# The volume per atom and density of crystals with the bcc structure

The volume per atom and density of 11 crystals with the bcc structure are listed below. They were computed with VASP, using PBE+D3(BJ).

\begin{tabular}{lrr}
\hline
crystal & volume per atom (Å³) & density (g/cm³) \\
\hline
Ru & 13.9 & 12.1 \\
Tl & 29.6 & 11.5 \\
Au & 17.3 & 18.9 \\
Hf & 21.5 & 13.8 \\
Ba & 60.0 & 3.8 \\
Fe & 11.0 & 8.4 \\
Si & 13.9 & 3.4 \\
Ag & 17.0 & 10.5 \\
Zn & 14.4 & 7.5 \\
Pd & 14.8 & 11.9 \\
Bi & 30.1 & 11.5 \\
\hline
\end{tabular}

At the top of the range in volume per atom stands Ba, with 60.0 Å³. At the bottom stands Fe, with 11.0 Å³. In this table, the volume per atom and the density show no clear relation. The relation used here is simple. Density equals mean atomic mass over volume per atom. For u and Å³, a factor of 1.6605 converts the result to g/cm³. Au and Ag have nearly the same volume per atom, 17.3 Å³ and 17.0 Å³. Their density differs clearly, 18.9 g/cm³ against 10.5 g/cm³.